**Point defects in crystals that contain magnesium: maximum shift of a host atom, maximum gap near the Fermi level and defect formation energy**

This table gives 14 point defects in crystals that contain magnesium and their maximum shift of a host atom, maximum gap near the Fermi level and defect formation energy. All values come from r2SCAN calculations run in the unnamed code.

```
crystal,crystal structure,defect,max. shift of a host atom (Å),max. gap near the Fermi level (eV),defect formation energy (eV)
KMgF3,cubic perovskite,"K vacancy, cell of 39 atoms",0.1,8.3,7.3
Mg5ZnO6,Cm,"O vacancy (site 5 of 6), cell of 35 atoms",0.3,2.5,6.3
MgZnO2,Cm,"O vacancy (site 5 of 8), cell of 31 atoms",0.2,2.0,5.2
Mg2Cd3Te3Se2,Cm,"Mg vacancy (next to 3 Se and 1 Te), cell of 29 atoms",0.2,1.8,4.7
MgTe,NiAs type,"Te interstitial, cell of 49 atoms",1.3,1.7,4.4
MgGa2O4,Imma,"Ga-on-Mg antisite, cell of 28 atoms",0.1,3.2,4.0
MgZn4Te5,R3m,"Te vacancy (site 3 of 5), cell of 29 atoms",0.5,1.6,3.5
MgZn6Te7,R3m,"Te-on-Zn antisite (site 6 of 6), cell of 42 atoms",0.5,1.0,2.9
Mg3Zn2O5,I4/mmm,"Zn-on-Mg antisite (site 2 of 2), cell of 50 atoms",0.0,2.8,2.8
MgSnO2,P2_1/m,"Sn interstitial, cell of 33 atoms",1.8,0.6,2.8
Mg2Al3GaO8,R-3m,"Al-on-Mg antisite, cell of 28 atoms",0.2,4.7,2.7
MgZn2O3,P3m1,"H interstitial, cell of 37 atoms",0.8,1.7,1.7
MgGaInTe4,I-4,"Ga-on-In antisite, cell of 35 atoms",0.2,1.8,0.2
MgCdSeS,P3m1,"Mg-on-Cd antisite, cell of 36 atoms",0.1,2.1,-1.5
```

Among these crystals, the maximum gap near the Fermi level is largest for the K vacancy in KMgF3 and smallest for the Sn interstitial in MgSnO2. The values are 8.3 eV and 0.6 eV. Crystals with a larger maximum gap near the Fermi level mostly have a smaller maximum shift of a host atom. Compare the Al-on-Mg antisite in Mg2Al3GaO8 and the Mg-on-Cd antisite in MgCdSeS. The maximum gap near the Fermi level is 4.7 eV for the Al-on-Mg antisite in Mg2Al3GaO8 and 2.1 eV for the Mg-on-Cd antisite in MgCdSeS. The maximum shift of a host atom is 0.2 Å for the Al-on-Mg antisite in Mg2Al3GaO8 and 0.1 Å for the Mg-on-Cd antisite in MgCdSeS. So the Al-on-Mg antisite in Mg2Al3GaO8 has the larger maximum gap near the Fermi level but the larger maximum shift of a host atom.